## Crystals of space group Cm: calculated band gaps

The table lists the band gaps of 16 crystals of space group Cm, calculated with HSE03 in VASP 6.6.1. The calculations start from structures previously relaxed with r2SCAN. Unlike the other columns, the mean atomic mass is derived from the formula rather than calculated.

| crystal | band gap (eV) | mean atomic mass (u) |
|---|---|---|
| Al3Ga5As8 | 1.68 | 64.3 |
| Na4Se5S | 1.27 | 51.9 |
| Mg2TiSiO6 | 4.93 | 22.1 |
| YSc4AlN6 | 0.96 | 31.6 |
| GeSnSb2Te5 | 0.00 | 119.2 |
| Mg2Ge2Te3S3 | 0.00 | 67.3 |
| ScAlO3 | 4.61 | 24.0 |
| ScInO3 | 3.76 | 41.6 |
| ScGaO3 | 4.39 | 32.5 |
| YSc4GaN6 | 1.13 | 35.2 |
| YSc4InN6 | 1.26 | 39.0 |
| YScO3 | 5.25 | 36.4 |
| Mg2Ge2Te3SeS2 | 0.23 | 72.0 |
| KTlAg6Se4 | 0.98 | 100.5 |
| Ga3AlN4 | 3.50 | 36.5 |
| GaAl3N4 | 4.66 | 25.8 |

Along the series ScAlO3 4.61 eV, ScGaO3 4.39 eV, ScInO3 3.76 eV, each step down the group lowers the band gap. Crystals with a larger band gap tend to have a lower mean atomic mass. The trend does not hold for ScInO3 and YSc4AlN6. Although the band gap of ScInO3 is larger (3.76 eV compared with 0.96 eV), its mean atomic mass is higher, at 41.6 u against 31.6 u. Separating the 5 crystals that contain oxygen from the rest gives a mean band gap of 4.59 eV for this group and 1.42 eV for the remainder.